**Density of states near the Fermi level, change in volume per atom and distance to the site's neighbours computed for a set of point defects in crystals that contain titanium**

The values of density of states near the Fermi level, change in volume per atom and distance to the site's neighbours shown here for 7 point defects in crystals that contain titanium were obtained from calculations with HSE03, run in the unnamed plane-wave code.

| crystal | crystal structure | defect | DOS within 0.4 eV of the Fermi level (states/eV per atom) | change in volume (%) | mean distance to neighbours (Å) |
|---|---|---|---|---|---|
| TiSi2 | Fddd | 12.5% Mg | 0.298 | 1.8 | 2.7756 |
| TiRu | CsCl type | 25% Mn | 0.346 | −1.1 | 2.6377 |
| Ti2AlC | P6_3/mmc | O-doped, cell of 32 atoms | 0.321 | −1.0 | 2.1011 |
| TiN | rock salt | 12.5% Pd | 0.363 | 3.5 | 2.2613 |
| Ti2In5 | P4/mbm | Nb-doped, cell of 28 atoms | 0.496 | 0.0 | 3.0163 |
| Ti3AlC | Pm-3m | Pb-doped, cell of 40 atoms | 0.531 | 0.8 | 3.0007 |
| Zr3Ti3SiGe2 | P-62m | Bi-doped, cell of 54 atoms | 0.492 | 1.1 | 2.9015 |

In most pairs of crystals, the one with the larger distance to the site's neighbours also has the higher density of states near the Fermi level. The tendency does not hold for TiSi2 with 12.5% Mg and TiN with 12.5% Pd. Although the distance to the site's neighbours of TiSi2 with 12.5% Mg is larger (2.7756 Å compared with 2.2613 Å), its density of states near the Fermi level of 0.298 states/eV per atom is lower than the 0.363 states/eV per atom of TiN with 12.5% Pd. In density of states near the Fermi level, the table spans from TiSi2 with 12.5% Mg, at 0.298 states/eV per atom, up to Pb-doped Ti3AlC, at 0.531 states/eV per atom.